For 10 crystals of space group P6_3/mmc I give here the mean nearest-neighbour distance, c-axis thermal expansion coefficient at 300 K, elastic constant C11 and heat capacity at 300 K. The values come from my own calculations with PET-OMAD-S, run in UPET.

```
crystal  mean nearest-neighbour distance (Å)  c-axis thermal expansion coefficient at 300 K (×10⁻⁶/K)  C11 (GPa)  isobaric heat capacity at 300 K (J/(K·mol of atoms))
GaInO3                                  1.99                                                        4     273.64                                                 19.63
LiO                                     1.78                                                       16     171.84                                                 19.07
LiNbS2                                  2.49                                                       24     178.10                                                 21.83
BaAuSb                                  3.02                                                       27     111.97                                                 25.00
K3Bi                                    3.57                                                       23      21.10                                                 25.58
HfBeSi                                  2.34                                                       -1     317.58                                                 19.48
Ti2Sn                                   2.73                                                       17     198.05                                                 23.83
K3As                                    3.34                                                       29      23.63                                                 25.79
SrLiP                                   2.74                                                       -9     101.11                                                 22.66
K3Sb                                    3.50                                                       56      23.85                                                 26.10
```

- No crystal here exceeds the elastic constant C11 of HfBeSi, which is 317.58 GPa, and none falls below that of K3Bi, which is 21.10 GPa.
- Where one crystal has a larger mean nearest-neighbour distance than another, its elastic constant C11 is usually lower.
- HfBeSi has a larger mean nearest-neighbour distance than LiO (2.34 Å against 1.78 Å), yet its elastic constant C11 is higher: 317.58 GPa against 171.84 GPa.